## Table of maximum atomic spin moment and distance to the site's neighbours for point defects in crystals that contain tin

The values below are calculated, not measured. They give the maximum atomic spin moment and distance to the site's neighbours of 9 point defects in crystals that contain tin, from r2SCAN runs in VASP 6.6.1.

```
crystal     crystal structure                             defect  max. spin moment of an atom (μB)  mean distance to neighbours (Å)
ZrSn2S6                     –                     8.33% P, sheet                             0.309                            2.622
Nb2FePtSn2              I-42d         Tl-doped, cell of 24 atoms                             1.524                            2.914
Ge3SnO8                  Cmmm          N-doped, cell of 24 atoms                             0.616                            1.965
SnO2                        –  In-doped, sheet, cell of 36 atoms                             0.127                            2.162
Ba3Ti2SnO9               Cmm2                            5.56% N                             0.579                            2.096
SnS2                        –  Sb-doped, sheet, cell of 36 atoms                             0.229                            2.921
Si4SnC5                  P3m1         Bi-doped, cell of 40 atoms                             0.292                            2.241
Rb2Sn2O3                 R-3m                             25% Bi                             0.165                            2.142
LiPd2Sn               Heusler         Fe-doped, cell of 32 atoms                             2.547                            2.688
```

Of all crystals here, Sb-doped SnS2 has the largest distance to the site's neighbours. Its value is 2.921 Å. The smallest distance to the site's neighbours belongs to N-doped Ge3SnO8, with 1.965 Å. In this table, the distance to the site's neighbours and the maximum atomic spin moment show no clear relation.